Results for crystals that contain antimony: mean nearest-neighbour distance and elastic constant C44

Using CP2K at the PBE+D3(BJ) level, the mean nearest-neighbour distance and elastic constant C44 were computed for 8 crystals that contain antimony, and the table below reports them.

<table>
<tr><th>crystal</th><th>mean nearest-neighbour distance (Å)</th><th>C44 (GPa)</th></tr>
<tr><td>Al4Sb3As (P-43m)</td><td>2.5644</td><td>41.3</td></tr>
<tr><td>Al2GaSb3 (P3m1)</td><td>2.6671</td><td>27.3</td></tr>
<tr><td>Cd2SbCl (R3m)</td><td>2.7779</td><td>4.8</td></tr>
<tr><td>LiSbO2 (R-3m)</td><td>2.3187</td><td>30.6</td></tr>
<tr><td>Al2GaSb3 (I-4m2)</td><td>2.6647</td><td>38.7</td></tr>
<tr><td>GaInSb2 (R3m)</td><td>2.7151</td><td>21.1</td></tr>
<tr><td>In4SbP3 (I-42m)</td><td>2.5951</td><td>36.2</td></tr>
<tr><td>Ga2SbP (P-4m2)</td><td>2.4741</td><td>49.8</td></tr>
</table>

Among all entries, Ga2SbP shows the highest elastic constant C44 and Cd2SbCl the lowest elastic constant C44, with values of 49.8 GPa and 4.8 GPa respectively. The two properties tend to move in opposite directions: where the elastic constant C44 is higher, the mean nearest-neighbour distance is usually smaller. The comparison between Al4Sb3As and LiSbO2 departs from this pattern, since Al4Sb3As has the higher elastic constant C44, 41.3 GPa against 30.6 GPa, while its mean nearest-neighbour distance is larger, 2.5644 Å against 2.3187 Å.